## Density of states near the Fermi level and maximum atomic spin moment for point defects in crystals that contain germanium

Listed below are 11 point defects in crystals that contain germanium with their density of states near the Fermi level and maximum atomic spin moment. All values were calculated with PBE, using GPAW.

```
crystal     crystal structure                                              defect  DOS within 0.4 eV of the Fermi level (states/eV per atom)  max. spin moment of an atom (μB)
Hf4Co7Ge6               Im-3m                                            12.5% Nb                                                        0.5                              0.26
WSiGe                    Amm2                                            8.33% Mn                                                        0.2                              0.92
Si2Ge3Sn                 P3m1                           V-doped, cell of 24 atoms                                                        0.2                              1.38
VGe3                    Pm-3n                          Si-doped, cell of 32 atoms                                                        0.6                              1.47
LaCrGe3              P6_3/mmc                                            16.7% Mn                                                        0.4                              1.58
FeGe                   P6/mmm          Ge vacancy (site 1 of 2), cell of 35 atoms                                                        0.8                              1.74
Mn2AlInGe2               P4mm                                            12.5% Si                                                        0.5                              2.11
NiPdGe                 P4/nmm                                              25% Fe                                                        0.5                              2.14
MnNiGe               P6_3/mmc                                            16.7% Au                                                        0.7                              2.92
Ge                        R-3  6.25% Mn, +2.4% biaxial strain in the (0001) plane                                                        0.3                              3.25
SiGe4Sn3                 P3m1                          Mn-doped, cell of 32 atoms                                                        0.2                              3.37
```

There is no clear relation between the maximum atomic spin moment and the density of states near the Fermi level in this table. The smallest maximum atomic spin moment is that of Hf4Co7Ge6 with 12.5% Nb, 0.26 μB. The largest is that of Mn-doped SiGe4Sn3, 3.37 μB.